The table below lists Fermi velocity and maximum zone-centre phonon frequency without LO shift for 9 crystals that contain copper, calculated with PW91 in SIESTA.

```
crystal  structure  mean Fermi velocity (×10⁵ m/s)  max. phonon at Γ, no LO shift (cm⁻¹)
CuIr        P4/mmm                             3.4                                   247
AlCu          R-3m                             9.8                                   324
CoCu       WC type                             3.3                                   248
TiAl2Cu     P4/mmm                             4.5                                   372
Al2CuAg       Imm2                             9.2                                   325
ScCu2       I4/mmm                             5.1                                   255
Ta2Cu       P4/mmm                             4.5                                   238
CuPd     CsCl type                             4.0                                   207
ZrCu     CsCl type                             2.9                                   164
```

A higher maximum zone-centre phonon frequency without LO shift mostly goes together with a higher Fermi velocity in this table. One departure from this concerns CoCu and Ta2Cu. Although the maximum zone-centre phonon frequency without LO shift of CoCu is higher, at 248 cm⁻¹ against 238 cm⁻¹, its Fermi velocity is lower, at 3.3 ×10⁵ m/s against 4.5 ×10⁵ m/s. The highest Fermi velocity in the table is that of AlCu, at 9.8 ×10⁵ m/s, and the lowest is that of ZrCu, at 2.9 ×10⁵ m/s.